# Films that contain silicon, calculated mean nearest-neighbour distance, minimum direct gap, ionisation energy and electron affinity

Listed below are 8 films that contain silicon with their mean nearest-neighbour distance, minimum direct gap, ionisation energy and electron affinity, as computed with PBE in the unnamed plane-wave code.

\begin{tabular}{lrrrrrr}
\hline
crystal & crystal structure & film & mean nearest-neighbour distance (Å) & minimum direct gap (eV) & ionisation energy (eV) & electron affinity (eV) \\
\hline
TiSiC2(11-20) & P3m1 & 8.0 Å & 1.9045 & 0.72 & 4.12 & 3.4 \\
Si3GeSnC3(11-20) & P3m1 & 6.8 Å & 1.9515 & 0.45 & 4.63 & 4.3 \\
Si3Ge2Sn2C3(11-20) & R3m & 3.6 Å & 1.9989 & 0.76 & 4.79 & 4.0 \\
Lu2Si3N4O3(100) & P-42\_1m & 3.8 Å & 1.7751 & 2.47 & 5.26 & 2.8 \\
LiSiNO(100) & Pca2\_1 & 7.9 Å & 1.6958 & 3.53 & 5.99 & 2.5 \\
HfSiO4(110) & I4\_1/amd & 7.0 Å & 1.7311 & 4.21 & 7.82 & 3.6 \\
SnSiO4(100) & P-42\_1m & 4.5 Å & 1.6999 & 2.57 & 7.91 & 5.3 \\
SiGeO4(001) & P2\_1 & 7.1 Å & 1.6342 & 2.90 & 8.08 & 5.2 \\
\hline
\end{tabular}

In general, the mean nearest-neighbour distance is smaller where the ionisation energy is higher. Although Si3Ge2Sn2C3(11-20) has a higher ionisation energy than TiSiC2(11-20) (4.79 eV and 4.12 eV), its mean nearest-neighbour distance of 1.9989 Å is larger than the 1.9045 Å of TiSiC2(11-20). The mean ionisation energy is 7.01 eV for the 5 crystals that contain oxygen and 4.51 eV for the rest. The ionisation energy is highest for SiGeO4(001), at 8.08 eV, and lowest for TiSiC2(11-20), at 4.12 eV.